Below are 13 indium-doped crystals with their change in volume per atom and substitution energy, as calculated in MACE with MACE-MPA-0.

```
crystal     crystal structure                      defect  change in volume (%)  substitution energy (eV)
Si4SnC5                  P3m1  In-doped, cell of 40 atoms                -0.037                      0.24
Si5Sn                   I-4m2  In-doped, cell of 30 atoms                 0.031                      0.32
Y3SnC                   Pm-3m  In-doped, cell of 40 atoms                 0.052                      0.49
MgZnSe2                 I-42d  In-doped, cell of 32 atoms                 0.099                      1.75
MgZnCd4Te6                 Cm  In-doped, cell of 36 atoms                 0.161                      0.66
GeTe                      R3m  In-doped, cell of 54 atoms                 0.376                     -0.28
Ba5Sn3                 I4/mcm  In-doped, cell of 32 atoms                 1.163                      0.87
Al                        hcp  In-doped, cell of 48 atoms                 1.354                      0.72
Si                    diamond  In-doped, cell of 54 atoms                 1.367                      1.23
AlGa3P4                  Amm2  In-doped, cell of 32 atoms                 1.663                      0.62
HfZn2             cubic Laves  In-doped, cell of 24 atoms                 2.333                      0.37
Cu2ZnSnSe4              I-42m  In-doped, cell of 40 atoms                 2.427                      0.08
CaAlF5                   C2/c  In-doped, cell of 28 atoms                 5.385                      4.52
```

There is no clear pattern linking the change in volume per atom to the substitution energy in this table. The mean substitution energy is 1.95 eV for the 3 crystals that contain aluminium and 0.57 eV for all other crystals in the table. Of all crystals in the table, In-doped CaAlF5 has the highest substitution energy (4.52 eV) and In-doped GeTe the lowest substitution energy (-0.28 eV). The defect energies refer to neutral defects, with atoms taken from or given to the pure elements.